SevenNet-0 calculations in SevenNet give the maximum zone-centre phonon frequency without LO shift and shear modulus of the 11 crystals that contain boron listed here.

```
crystal              max. phonon at Γ, no LO shift (cm⁻¹)  shear modulus (GPa)
Ba3CaMg2B3O9F3 (R3)                                  1220                24.00
Sc3NiBC3 (Cm)                                        1046                55.98
Sc3FeBC3 (Cm)                                        1041                53.19
BSbO4 (P3_121)                                        936                25.68
VMnAlB2 (Amm2)                                        776                58.19
Fe4B3 (C2/c)                                          752                93.30
MgHfB4 (Pmmm)                                         725                90.66
MnCoB (Cm)                                            574                86.43
Al2GaBAs4 (P3m1)                                      539                29.48
Ru6Si2B (P-62m)                                       530                16.85
Mg2Ni3B (R-3m)                                        356                50.89
```

At 1220 cm⁻¹, the maximum zone-centre phonon frequency without LO shift of Ba3CaMg2B3O9F3 is the highest in the table. At 356 cm⁻¹, that of Mg2Ni3B is the lowest. No clear link between maximum zone-centre phonon frequency without LO shift and shear modulus appears in these data.